# The Poisson's ratio, heat capacity at 300 K, Grüneisen parameter and elastic constant C33 of crystals of space group P-4m2

For this report I calculated the Poisson's ratio, heat capacity at 300 K, Grüneisen parameter and elastic constant C33 of 11 crystals of space group P-4m2, using PET-OMAD-S in UPET, and the results are gathered in the table below.

```
crystal	Poisson's ratio	isobaric heat capacity at 300 K (J/(K·mol of atoms))	Grüneisen parameter at 300 K	C33 (GPa)
Si5Ge3	0.25	21.3	0.499	124.66
Si3Ge	0.26	20.9	0.402	128.19
ZnBeS2	0.27	20.6	0.764	128.18
Ge2SnPb	0.33	24.0	0.326	58.72
GaIn3As4	0.29	23.9	0.833	76.34
AlGa2InP4	0.28	21.9	0.589	110.69
InBSb2	0.31	22.5	0.691	105.12
Si7Sn	0.28	20.8	0.280	116.61
ZnCd2HgSe4	0.35	24.1	0.417	68.14
SiGe3	0.25	22.5	0.529	110.43
GaAlAs2	0.26	22.8	0.591	97.81
```

The data suggest that the Poisson's ratio tends to decrease as the elastic constant C33 increases, even if not every crystal follows this. ZnBeS2 and SiGe3 are a case where the tendency fails, since ZnBeS2 has the higher elastic constant C33 (128.18 GPa compared with 110.43 GPa) but a Poisson's ratio that is higher (0.27 compared with 0.25). Averaged over the 4 crystals that contain silicon, the Poisson's ratio is 0.26, compared with 0.30 for the rest.